r2SCAN calculations in VASP gave the maximum gap near the Fermi level and distance to the site's neighbours listed here for 12 germanium-doped crystals.

```
crystal    crystal structure                      defect  max. gap near the Fermi level (eV)  mean distance to neighbours (Å)
AlN              zinc blende  Ge-doped, cell of 54 atoms                                3.86                            1.884
SnSe2O6                 Pa-3  Ge-doped, cell of 36 atoms                                3.74                            1.893
PbAs2O6                P-31m  Ge-doped, cell of 27 atoms                                2.72                            1.899
SiC                 wurtzite  Ge-doped, cell of 48 atoms                                2.66                            1.958
BP               zinc blende  Ge-doped, cell of 32 atoms                                1.37                            2.056
Si                   diamond  Ge-doped, cell of 54 atoms                                0.78                            2.389
Al2CdS4                  I-4  Ge-doped, cell of 35 atoms                                1.97                            2.405
GaIn2P3                 P3m1  Ge-doped, cell of 24 atoms                                0.90                            2.406
Al2GaBP4                Pmm2  Ge-doped, cell of 32 atoms                                0.97                            2.427
Al4GaSb5                Imm2  Ge-doped, cell of 30 atoms                                1.28                            2.477
AlSb             zinc blende  Ge-doped, cell of 32 atoms                                1.40                            2.479
Ga2InAs2P               Imm2  Ge-doped, cell of 30 atoms                                0.73                            2.487
```

Broadly, maximum gap near the Fermi level and distance to the site's neighbours run opposite, so a larger maximum gap near the Fermi level usually means a smaller distance to the site's neighbours. The trend fails for Ge-doped AlSb against Ge-doped Si. With the larger maximum gap near the Fermi level (1.40 eV against 0.78 eV), Ge-doped AlSb has the larger distance to the site's neighbours (2.479 Å against 2.389 Å). The 4 crystals that contain gallium average 2.449 Å in distance to the site's neighbours, the others 2.120 Å.